To get a feel for how such data can be read, we start from a table of 13 crystals of three elements. Their densities of states near the Fermi level were calculated with LDA in VASP 6.6.1. Before these calculations, the crystal structures had already been relaxed with a different method, PBE. The values of mean atomic mass are not outcomes of the calculations but follow from the formula of each crystal.

| crystal | mean atomic mass (u) | DOS within 0.2 eV of the Fermi level (states/eV per atom) |
|---|---|---|
| PtWGe (P-62m) | 150.52 | 0.70 |
| TiTaRe2 (Heusler) | 150.31 | 0.55 |
| TaAsTe4 (Cmmm) | 127.71 | 0.42 |
| AuPdSn8 (C222) | 125.31 | 0.42 |
| Pd2TeSe (P-6m2) | 104.85 | 0.56 |
| TaNbSe3 (P2_1/m) | 102.15 | 0.45 |
| LiCuPt (Imma) | 88.52 | 0.38 |
| Ca2Pd3Ge (R-3m) | 78.67 | 0.33 |
| Ni3IrSi4 (Pm) | 60.08 | 0.27 |
| Al3Ni2Cu3 (P-6m2) | 48.62 | 0.48 |
| CaCu2Si2 (I4/mmm) | 44.67 | 0.31 |
| TiAl4Cu (Amm2) | 36.56 | 0.34 |
| Ti3CN2 (P-3m1) | 30.60 | 0.40 |

There is a clear trend between the density of states near the Fermi level and the mean atomic mass. On the whole, the crystals with a higher density of states near the Fermi level also show a higher mean atomic mass. We should not expect the rule to hold for every pair. For Ti3CN2 and Ni3IrSi4, the density of states near the Fermi level values are 0.40 states/eV per atom and 0.27 states/eV per atom, so Ti3CN2 has the higher one, but the mean atomic mass values are 30.60 u and 60.08 u, and the mean atomic mass of Ti3CN2 is lower. If we sort the table by density of states near the Fermi level, PtWGe comes out on top with 0.70 states/eV per atom, and Ni3IrSi4 sits at the bottom with 0.27 states/eV per atom.